**Crystals of space group P1: volume per atom and density**

Calculated with PBEsol in the unnamed code, the volume per atom and density of 15 crystals of space group P1 are collected in the table below.

```
crystal	volume per atom (Å³)	density (g/cm³)
Al8B4P9N3	14.9	2.69
ZrS4	23.6	3.09
AlN	10.5	3.25
Al2Cu	15.8	4.11
As2Se	21.8	5.80
Ga7ReAs8	22.6	5.85
VN2	7.4	5.88
Ga8N7	12.1	6.03
BaTiO3	12.7	6.11
Ga2Cu	15.0	7.50
Hf2Si3	18.4	7.97
Zn5Ru4Sn7	18.7	8.69
Zr2Hf3Ti5Ta3Mo3	17.9	10.35
Zr5Au7Sn4	19.7	12.18
Ta2N	13.2	15.77
```

The density ranges from 2.69 g/cm³ for Al8B4P9N3 to 15.77 g/cm³ for Ta2N. The volume per atom gives no clear indication of the density here. To obtain the density, the mean atomic mass is divided by the volume per atom. For a mass in u and a volume in Å³, a factor of 1.6605 converts the result to g/cm³.